# Calculated density, mean nearest-neighbour distance and net spin moment per atom of crystals that contain iron

This table lists 15 crystals that contain iron together with their density, mean nearest-neighbour distance and net spin moment per atom, each computed with PBEsol as implemented in VASP.

```
crystal      structure  density (g/cm³)  mean nearest-neighbour distance (Å)  net moment per atom (μB)
FeCo          I4_1/amd            8.821                               2.4386                       2.0
Fe4CoNi3          P4mm            8.840                               2.4369                       1.6
MnFe2Ni5Pt4       Pmmm           13.806                               2.5515                       1.2
Fe2Ge         P6_3/mmc            8.740                               2.3805                       1.1
FeNi2Au           Pmma           12.354                               2.4438                       1.1
FeNi2Pt2          Imm2           14.773                               2.4665                       1.0
FePd2Pt        Heusler           13.436                               2.6502                       1.0
CrFe         CsCl type            8.277                               2.4132                       0.9
FeH4Cl2O2         C2/m            2.553                               1.3573                       0.4
HfFePb           P-62m           13.290                               2.6697                       0.4
Ba2FeTeO6        Fm-3m            6.749                               2.2073                       0.4
Y2AlFe2Sb         Amm2            6.285                               2.6484                       0.4
ZnFeCo4O8          R3m            6.231                               1.9060                       0.3
MnFePt6         I4/mmm           18.478                               2.7285                       0.0
Fe3O4           I4_1md            5.335                               1.8743                       0.0
```

A higher density is, for the most part, accompanied by a larger mean nearest-neighbour distance. Fe4CoNi3 and Y2AlFe2Sb run counter to this tendency. The density of Fe4CoNi3 (8.840 g/cm³) exceeds that of Y2AlFe2Sb (6.285 g/cm³), whereas the mean nearest-neighbour distance of Fe4CoNi3 (2.4369 Å) is smaller than that of Y2AlFe2Sb (2.6484 Å). A further exception is found for FeNi2Pt2 and HfFePb: FeNi2Pt2 has the higher density of the two (14.773 g/cm³ against 13.290 g/cm³), yet its mean nearest-neighbour distance (2.4665 Å) is smaller than that of HfFePb (2.6697 Å).